### Mean nearest-neighbour distance and minimum direct gap computed for a set of films that contain tellurium

For 12 films that contain tellurium, the mean nearest-neighbour distance and minimum direct gap were calculated with PBEsol using Quantum ESPRESSO 7.5, and the results are given below.

| crystal | crystal structure | film | mean nearest-neighbour distance (Å) | minimum direct gap (eV) |
|---|---|---|---|---|
| Cs2Te(001) | Pnma | 11.4 Å | 3.6475 | 1.76 |
| PbTe(001) | rock salt | 19.3 Å | 3.1010 | 0.92 |
| CaTe(110) | – | 9 Å, Ca at the surface | 3.0463 | 1.71 |
| RbAuTe(001) | Pmma | 21.6 Å | 2.9567 | 0.83 |
| Pb4TeSe2S(100) | I4/mmm | 15.4 Å | 2.9233 | 0.30 |
| CdTe(10-10) | wurtzite | 15.9 Å | 2.7820 | 1.10 |
| Hg5Te4Se(010) | Cm | 4.6 Å | 2.6902 | 1.24 |
| MgCd4Te3Se2(100) | I-4m2 | 4.5 Å | 2.6462 | 1.83 |
| RuTe2(001) | Pa-3 | 9.6 Å | 2.5743 | 0.43 |
| Zn5Te4Se(100) | I-4 | 14.2 Å | 2.5055 | 1.22 |
| Zn5Te3Se2(11-20) | R3m | 6.3 Å | 2.4929 | 1.81 |
| Bi2TeO2(101) | I4/mmm | 3.8 Å | 2.3152 | 1.41 |

Of all entries, the minimum direct gap of MgCd4Te3Se2(100) was largest (1.83 eV), and that of Pb4TeSe2S(100) was smallest (0.30 eV). In these results, minimum direct gap and mean nearest-neighbour distance did not appear to be related in any clear way.